The table lists the volume per atom, Debye temperature and elastic constant C44 of 14 crystals of two elements, calculated with MACE-MPA-0 in MACE.

| crystal | structure | volume per atom (Å³) | elastic Debye temperature (K) | C44 (GPa) |
|---|---|---|---|---|
| V7Fe | I4/mmm | 12.937 | 449 | 55.06 |
| ZnSe | zinc blende | 23.742 | 265 | 37.53 |
| TaCu5 | R-3c | 13.085 | 283 | 30.57 |
| SiGe3 | P-4m2 | 22.440 | 363 | 54.44 |
| ThAl2 | P6/mmm | 23.277 | 343 | 78.85 |
| SnN | rock salt | 14.764 | 382 | 50.66 |
| InP | rock salt | 21.100 | 304 | 30.30 |
| AgMo3 | Pm-3n | 15.977 | 333 | 44.77 |
| LiBr | rock salt | 21.108 | 259 | 19.32 |
| Ni3Sn | Cu3Au type | 12.894 | 415 | 102.63 |
| TiMo2 | cubic Laves | 16.683 | 394 | 88.28 |
| InAu2 | I4/mmm | 19.984 | 133 | 16.26 |
| Ni4Pd | R-3m | 11.981 | 443 | 79.63 |
| LaGa3 | Cu3Au type | 22.323 | 288 | 44.13 |

The elastic constant C44 mostly follows the Debye temperature, being higher in crystals whose Debye temperature is higher. V7Fe and TiMo2 run against the tendency. V7Fe has the higher Debye temperature, 449 K against 394 K, yet the lower elastic constant C44, 55.06 GPa against 88.28 GPa. The same reversal holds for SnN relative to ThAl2: a higher Debye temperature (382 K against 343 K) together with a lower elastic constant C44 (50.66 GPa against 78.85 GPa).